For each of 6 crystals of space group Imm2, the file records the effective hole mass and minimum direct gap as calculated with PBE using VASP.

```
crystal	hole mass (mₑ)	minimum direct gap (eV)
Al2BAs2P	0.3	0.66
Al4GaIn2As7	0.3	0.56
ScTa2GaO8	2.2	2.38
Al4GaIn2P7	0.4	1.38
B5SbP4	0.4	0.56
Al4GaIn2N7	0.5	1.28
```

The entries Al4GaIn2N7 0.5 mₑ, Al4GaIn2P7 0.4 mₑ, Al4GaIn2As7 0.3 mₑ differ in a single element, taken from successive rows of one group. Going down the group, the effective hole mass decreases each time. Crystals with a larger effective hole mass generally also have a larger minimum direct gap, although the pattern is not without exceptions. The trend does not hold for B5SbP4 and Al2BAs2P. Although B5SbP4 has the larger effective hole mass of the two (0.4 mₑ versus 0.3 mₑ), its minimum direct gap of 0.56 eV is smaller than that of Al2BAs2P (0.66 eV). Splitting the table, the 3 crystals that contain phosphorus average 0.4 mₑ in effective hole mass, and the remainder 1.0 mₑ.